This table gives density, band gap and volume per atom for 11 crystals of space group P-43m. They were computed in the unnamed code at the PBEsol level. Unlike the other columns, the mean atomic mass follows directly from each formula. Band gaps from PBEsol are usually smaller than measured values.

| crystal | density (g/cm³) | mean atomic mass (u) | band gap (eV) | volume per atom (Å³) |
|---|---|---|---|---|
| ZrSi7 | 2.720 | 36 | 0.00 | 22.0 |
| Si7C | 2.519 | 26 | 0.00 | 17.2 |
| HfSi7 | 3.557 | 47 | 0.00 | 21.9 |
| SiGe7 | 4.969 | 67 | 0.16 | 22.4 |
| GaIn3P4 | 4.653 | 67 | 0.76 | 24.0 |
| VCu3S4 | 4.085 | 46 | 1.05 | 18.8 |
| Ga3InP4 | 4.340 | 56 | 1.16 | 21.4 |
| Ga3AlN4 | 5.439 | 37 | 2.29 | 11.2 |
| ScAl3N4 | 3.318 | 23 | 3.18 | 11.4 |
| GaAl3N4 | 4.010 | 26 | 3.32 | 10.7 |
| Zr3SiO8 | 5.682 | 36 | 3.94 | 10.5 |

Across the table, the volume per atom tends to be smaller in crystals whose band gap is larger. GaIn3P4 departs from this pattern relative to Si7C. Its band gap is larger, 0.76 eV against 0.00 eV, while its volume per atom is larger, 24.0 Å³ against 17.2 Å³. Of all entries, GaIn3P4 has the largest volume per atom (24.0 Å³) and Zr3SiO8 the smallest (10.5 Å³).